### Table of band gap and refractive index for crystals that contain hydrogen

Calculations with PBEsol, carried out in Quantum ESPRESSO, gave the band gap and refractive index of 8 crystals that contain hydrogen shown in the table. All crystal structures had been relaxed with PBE before these calculations. The mean atomic mass column was determined from the composition alone and did not depend on the calculations.

```
crystal           mean atomic mass (u)  band gap (eV)  long-wavelength refractive index
H4NF (P6_3mc)                        6           6.08                               1.3
NaHO (Cmcm)                         13           2.76                               1.5
AsH4F (P6_3mc)                      16           4.98                               1.3
Li2PtH4 (I4/mmm)                    30           1.80                               2.2
NaLiPtH4 (I-4m2)                    33           2.09                               2.0
Na2PtH4 (I4/mmm)                    35           2.06                               1.9
CdHClO (P6_3mc)                     41           2.31                               1.9
CdHSeCl (P6_3mc)                    57           1.58                               2.1
```

In most cases, a larger band gap was accompanied by a lower refractive index. An exception was Li2PtH4, whose band gap of 1.80 eV exceeded the 1.58 eV of CdHSeCl, while its refractive index of 2.2 was higher than the 2.1 of CdHSeCl. The 3 crystals that contain platinum had a mean refractive index of 2.0, compared with 1.6 for the remainder.